Calculations with PBE in VASP gave mean nearest-neighbour distance and minimum direct gap for 12 crystals of space group Pmm2, as tabulated below.

| crystal | mean nearest-neighbour distance (Å) | minimum direct gap (eV) |
|---|---|---|
| Zn5CdO6 | 2.0198 | 0.36 |
| BaTiSO2 | 2.1946 | 1.45 |
| Cd3HgSe2S2 | 2.6107 | 0.27 |
| MgCd2HgSe4 | 2.6448 | 0.46 |
| Al8AsP7 | 2.3881 | 1.52 |
| YTaPb2O6 | 2.0702 | 2.56 |
| Li2AgAuPd2O4 | 2.0717 | 0.61 |
| YScAl2N4 | 2.1124 | 0.96 |
| CsYSO | 2.5037 | 1.47 |
| MgCd2SnSe4 | 2.6564 | 1.39 |
| Zn3CdSe4 | 2.5089 | 0.87 |
| KHf2BiO6 | 2.1553 | 3.25 |

In this table, minimum direct gap and mean nearest-neighbour distance show no clear relation. Values of mean nearest-neighbour distance range from 2.0198 Å for Zn5CdO6 to 2.6564 Å for MgCd2SnSe4.